Crystals of space group Cmm2: calculated effective hole masses

We calculated the effective hole masses of 18 crystals of space group Cmm2 with PBE in GPAW. The results are collected in the table below. Unlike the other columns, the mean atomic mass is fixed by the formula and needs no calculation.

| crystal | mean atomic mass (u) | hole mass (mₑ) |
|---|---|---|
| ZrHfTi2O8 | 41 | 2.57 |
| Zr2SiGeO8 | 34 | 2.18 |
| TaAg3Te2S2 | 103 | 0.54 |
| Hf2SiGeO8 | 49 | 2.13 |
| Sc2Al3In3N8 | 39 | 0.82 |
| MgCd3Se2S2 | 73 | 0.35 |
| Zn3CdSe2S2 | 66 | 0.28 |
| SiGeSn2O8 | 39 | 1.57 |
| MgZn2CdSe2S2 | 61 | 0.36 |
| SiGe2SnO8 | 35 | 1.43 |
| Al2Ga2SbAs3 | 67 | 0.11 |
| TaCu3Te2S2 | 86 | 0.47 |
| ZrHf2TiO8 | 52 | 2.17 |
| BaZrAg2Te4 | 119 | 0.57 |
| TaCuAg2Te2S2 | 97 | 0.56 |
| ZnCd3Te2S2 | 90 | 0.18 |
| Hf2GeSnO8 | 56 | 1.90 |
| Hf2SiSnO8 | 53 | 2.04 |

ZrHfTi2O8 has the largest effective hole mass, 2.57 mₑ. Al2Ga2SbAs3 has the smallest, 0.11 mₑ. Crystals with a larger effective hole mass mostly have a lower mean atomic mass. This is a tendency, not a strict rule. The tendency does not hold for BaZrAg2Te4 and Zn3CdSe2S2. For BaZrAg2Te4, the effective hole mass is 0.57 mₑ and the mean atomic mass is 119 u. For Zn3CdSe2S2, they are 0.28 mₑ and 66 u. So BaZrAg2Te4 has the larger effective hole mass but the higher mean atomic mass. The tendency also fails for TaAg3Te2S2 and Al2Ga2SbAs3. TaAg3Te2S2 has the larger effective hole mass of the two (0.54 mₑ and 0.11 mₑ), yet the mean atomic mass of TaAg3Te2S2, 103 u, is higher than the 67 u of Al2Ga2SbAs3. The mean effective hole mass is 2.00 mₑ for the 8 crystals that contain oxygen and 0.42 mₑ for the crystals that do not. Whether each of these crystals can be made is not something this kind of calculation can tell. Some of them exist only on paper.